### Crystals that contain strontium: calculated Poisson's ratio, bulk modulus, shear modulus and transverse speed of sound

This table summarises the Poisson's ratio, bulk modulus, shear modulus and transverse speed of sound of 13 crystals that contain strontium. Each value comes from a PET-OMAD-S+D3(BJ) calculation run in UPET.

```
crystal,structure,Poisson's ratio,bulk modulus (GPa),shear modulus (GPa),transverse speed of sound (km/s)
SrCaAsBr,P4/mmm,0.2305,39.11,25.7,2.43
Sr2SeS,P4/mmm,0.2413,50.59,31.6,2.69
SrS,rock salt,0.2478,56.98,34.5,2.98
Sr4Se3S,Pm-3m,0.2481,49.76,30.1,2.55
SrSnO3,cubic perovskite,0.2487,158.89,95.9,3.86
Sr4SeS3,Pm-3m,0.2502,55.47,33.3,2.83
Sr2Ca2AsPBr2,I4/mmm,0.2544,48.19,28.3,2.63
SrCaPBr,P4/mmm,0.2575,51.65,29.9,2.80
Na4SrCaV8O24,P422,0.2600,47.75,27.3,2.91
SrSe,rock salt,0.2649,52.76,29.4,2.46
BaSrZnMoO6,F-43m,0.3061,152.21,67.8,3.25
SrCl2,fluorite,0.3287,41.95,16.2,2.21
NaSrIn3P4,P-43m,0.3889,53.38,12.8,1.77
```

The shear modulus and the bulk modulus broadly move together: crystals with a higher shear modulus mostly show a higher bulk modulus. The tendency does not hold for Sr4Se3S and NaSrIn3P4. The shear modulus is 30.1 GPa for Sr4Se3S and 12.8 GPa for NaSrIn3P4, while the bulk modulus is 49.76 GPa and 53.38 GPa respectively, so the bulk modulus of Sr4Se3S is lower. The bulk modulus ranges from 39.11 GPa for SrCaAsBr to 158.89 GPa for SrSnO3.

It should be borne in mind that calculations of this kind leave open whether each crystal can be made, as some exist only on paper.